Each row is one of 14 crystals that contain tungsten. The columns give the formation energy and density of states near the Fermi level. These are calculated values, obtained with LDA in GPAW.

```
crystal      structure  formation energy (eV/atom)  DOS within 0.2 eV of the Fermi level (states/eV per atom)
PtWSi             Cmcm                      -0.018                                                       0.61
WN         zinc blende                      -0.176                                                       0.87
HfWN2            P-6m2                      -1.307                                                       0.18
TiVWC           P6_3mc                      -0.163                                                       1.06
TiWO4            I-4m2                      -2.782                                                       0.29
TaCo6W           P-6m2                      -0.276                                                       0.93
ZrWSi4            F222                      -0.471                                                       0.30
WN           rock salt                      -0.142                                                       0.61
WN             WC type                      -0.530                                                       0.48
WAs             I4_1md                       0.080                                                       0.62
WN            P6_3/mmc                      -0.649                                                       0.30
TaWS4            P-6m2                      -1.129                                                       0.38
TaNbW2CN3         P4mm                      -0.745                                                       0.37
AlW3             Fm-3m                       0.153                                                       0.80
```

Sorting by formation energy roughly sorts by density of states near the Fermi level too. Crystals with a higher formation energy mostly have a higher density of states near the Fermi level. One exception is PtWSi. It has a higher formation energy than TaCo6W (-0.018 eV/atom against -0.276 eV/atom), but its density of states near the Fermi level is lower (0.61 states/eV per atom against 0.93 states/eV per atom).

WAs and TiVWC also break the trend. Formation energy: 0.080 eV/atom for WAs, -0.163 eV/atom for TiVWC. Density of states near the Fermi level: 0.62 states/eV per atom for WAs, 1.06 states/eV per atom for TiVWC. So WAs has the higher formation energy but the lower density of states near the Fermi level. AlW3 has the highest formation energy in the table, 0.153 eV/atom. TiWO4 has the lowest formation energy, -2.782 eV/atom.